We calculated the lattice parameter c, lattice parameter b and density of 9 crystals of space group P2/m that contain tin with PBE, using Quantum ESPRESSO, and collected the results in the table. The mean atomic mass column needs no calculation of the crystal. The formula fixes it.

```json
[
  {"crystal": "CuAuSnBi", "c (Å)": 7.6998, "mean atomic mass (u)": 147, "b (Å)": 4.447, "density (g/cm³)": 10.7},
  {"crystal": "Cu3Ag3Au2Sn4", "c (Å)": 8.7242, "mean atomic mass (u)": 115, "b (Å)": 4.012, "density (g/cm³)": 9.8},
  {"crystal": "Co3Ag3Au2Sn4", "c (Å)": 8.8844, "mean atomic mass (u)": 114, "b (Å)": 4.295, "density (g/cm³)": 10.7},
  {"crystal": "Ni3Ag3Au2Sn4", "c (Å)": 8.4102, "mean atomic mass (u)": 114, "b (Å)": 4.224, "density (g/cm³)": 10.4},
  {"crystal": "NbSnTe2Se2", "c (Å)": 7.1379, "mean atomic mass (u)": 104, "b (Å)": 3.725, "density (g/cm³)": 5.9},
  {"crystal": "GeSnPb2Cl8", "c (Å)": 8.4916, "mean atomic mass (u)": 74, "b (Å)": 4.921, "density (g/cm³)": 4.4},
  {"crystal": "Ba4SnPbO8", "c (Å)": 10.7277, "mean atomic mass (u)": 72, "b (Å)": 3.584, "density (g/cm³)": 6.6},
  {"crystal": "LiSn", "c (Å)": 7.7747, "mean atomic mass (u)": 63, "b (Å)": 3.240, "density (g/cm³)": 5.0},
  {"crystal": "SiSn3O8", "c (Å)": 9.4075, "mean atomic mass (u)": 43, "b (Å)": 3.124, "density (g/cm³)": 6.2}
]
```

There is a clear tendency in the table. Crystals whose mean atomic mass is higher usually have a lattice parameter b that is larger. Not every pair follows this. For Cu3Ag3Au2Sn4 and GeSnPb2Cl8 the mean atomic mass is 115 u and 74 u, and the lattice parameter b is 4.012 Å and 4.921 Å, so Cu3Ag3Au2Sn4 has the higher mean atomic mass but the smaller lattice parameter b. Averaged over the 4 crystals that contain gold, the lattice parameter b is 4.245 Å. The remaining crystals average 3.719 Å. GeSnPb2Cl8 has the largest lattice parameter b, 4.921 Å, and SiSn3O8 the smallest, 3.124 Å.